## Maximum atomic spin moments computed for crystals that contain boron

For 11 crystals that contain boron we compute the maximum atomic spin moments with PBE, using VASP, and collect the results in the table below. Unlike the other columns, the mean atomic mass requires no calculation, since the formula determines it.

```
crystal,structure,max. spin moment of an atom (μB),mean atomic mass (u)
Mn3Pt3Rh6B5,P-62m,3.8,83.62
Mn15Fe8B6,Fm-3m,2.7,46.06
TmMn2B2C,I4/mmm,2.4,52.07
Cr4Pd2B,Fd-3m,2.4,61.66
Li2Mn3B2,Pbam,2.1,28.62
Fe2NiRuB2,Fmm2,2.1,48.85
Mg2VAu5B2,P4/mbm,1.8,110.60
LaCo4B,P6/mmm,1.6,64.24
Sc2Co7B3,P6/mmm,1.6,44.57
CrFeBP,Pmn2_1,1.2,37.41
Mn2FeMo3B,Fd-3m,1.0,66.34
```

The data reveal no systematic link between the mean atomic mass and the maximum atomic spin moment. Mn3Pt3Rh6B5 shows the largest maximum atomic spin moment in the table (3.8 μB), while Mn2FeMo3B shows the smallest (1.0 μB).